Table of elastic constant C44, Poisson's ratio, minimum optical phonon frequency and effective electron mass for crystals that contain carbon

Scope: 9 crystals that contain carbon. Quantities: elastic constant C44, Poisson's ratio, minimum optical phonon frequency and effective electron mass. Method: PBE, run in VASP 6.6.1.

```
crystal   structure  C44 (GPa)  Poisson's ratio  min. optical phonon at Γ (cm⁻¹)  electron mass (mₑ)
LiGaC      P6_3/mmc         24            0.262                            −43.8                0.27
Si3SnC4         R3m        121            0.189                            113.2                0.31
Ge3C5         P-43m        203            0.178                            219.6                0.34
Si5SnC6        P31m        133            0.177                            188.0                0.40
ZrSi5C6        P31m        120            0.239                            165.6                0.59
SnCO4           I-4         21            0.309                            148.2                0.60
SiCO4         F-43m         99            0.326                           −214.0                0.62
Ti2Si3C5        R3m         45            0.301                             73.4                0.85
CO2        P4_12_12        186            0.109                            155.8                1.02
```

The Poisson's ratio ranges from 0.109 for CO2 to 0.326 for SiCO4. Crystals with a higher Poisson's ratio mostly have a lower elastic constant C44. SiCO4 departs from the tendency relative to LiGaC: a higher Poisson's ratio (0.326 against 0.262) with a higher elastic constant C44 (99 GPa against 24 GPa).

Where the phonon table shows a negative frequency, read it as imaginary. Such a frequency shows that the structure is not stable in this form.